Calculated values of defect formation energy and gap between filled and empty levels follow for 13 point defects in crystals that contain molybdenum. Method: r2SCAN+rVV10. Program: VASP.

```json
[
  {"crystal": "WMo3Se8", "crystal structure": "Pmm2", "defect": "Mo-on-Se antisite (site 4 of 4), cell of 24 atoms", "defect formation energy (eV)": 4.943, "gap between filled and empty levels (eV)": 0.13},
  {"crystal": "WMoTe3S", "crystal structure": "P3m1", "defect": "Te interstitial, cell of 25 atoms", "defect formation energy (eV)": 4.264, "gap between filled and empty levels (eV)": 0.00},
  {"crystal": "WMo3Te5S3", "crystal structure": "Cm", "defect": "Mo vacancy (site 1 of 3), cell of 23 atoms", "defect formation energy (eV)": 3.938, "gap between filled and empty levels (eV)": 0.10},
  {"crystal": "WMoTeSe3", "crystal structure": "P3m1", "defect": "Se vacancy (site 1 of 3), cell of 23 atoms", "defect formation energy (eV)": 3.446, "gap between filled and empty levels (eV)": 0.07},
  {"crystal": "Mo2TeSeS2", "crystal structure": "P3m1", "defect": "Se vacancy (site 2 of 2), cell of 35 atoms", "defect formation energy (eV)": 3.102, "gap between filled and empty levels (eV)": 0.00},
  {"crystal": "Mo2SBr2", "crystal structure": "Cmcm", "defect": "Br-on-S antisite (6-fold site), cell of 30 atoms", "defect formation energy (eV)": 3.052, "gap between filled and empty levels (eV)": 0.00},
  {"crystal": "MoSeS", "crystal structure": "P-6m2", "defect": "Se vacancy, cell of 23 atoms", "defect formation energy (eV)": 2.886, "gap between filled and empty levels (eV)": 0.40},
  {"crystal": "W2Mo2Te5Se3", "crystal structure": "P3m1", "defect": "Te vacancy (site 1 of 5), cell of 35 atoms", "defect formation energy (eV)": 2.762, "gap between filled and empty levels (eV)": 0.14},
  {"crystal": "W2Mo2Te5Se2S", "crystal structure": "Cm", "defect": "Te vacancy (site 5 of 5), cell of 23 atoms", "defect formation energy (eV)": 2.390, "gap between filled and empty levels (eV)": 0.41},
  {"crystal": "MoS2", "crystal structure": "P6_3/mmc", "defect": "Cu interstitial, cell of 25 atoms", "defect formation energy (eV)": 1.306, "gap between filled and empty levels (eV)": 0.00},
  {"crystal": "WMo3Te7Se", "crystal structure": "P3m1", "defect": "W-on-Mo antisite (site 3 of 3), cell of 36 atoms", "defect formation energy (eV)": 0.545, "gap between filled and empty levels (eV)": 0.48},
  {"crystal": "W3MoTe4Se4", "crystal structure": "Pm", "defect": "Mo-on-W antisite (next to 2 Se, 4 Te and 2 W), cell of 24 atoms", "defect formation energy (eV)": -0.515, "gap between filled and empty levels (eV)": 0.00},
  {"crystal": "W2Mo2TeSe7", "crystal structure": "Cm", "defect": "F interstitial, cell of 25 atoms", "defect formation energy (eV)": -0.528, "gap between filled and empty levels (eV)": 0.00}
]
```

No clear link between the gap between filled and empty levels and the defect formation energy appears in these results. The Mo-on-Se antisite in WMo3Se8 has the highest defect formation energy in the table, at 4.943 eV. The F interstitial in W2Mo2TeSe7 has the lowest, at -0.528 eV. The defect energies assume neutral defects. Atoms added or removed come from or go to the pure elements.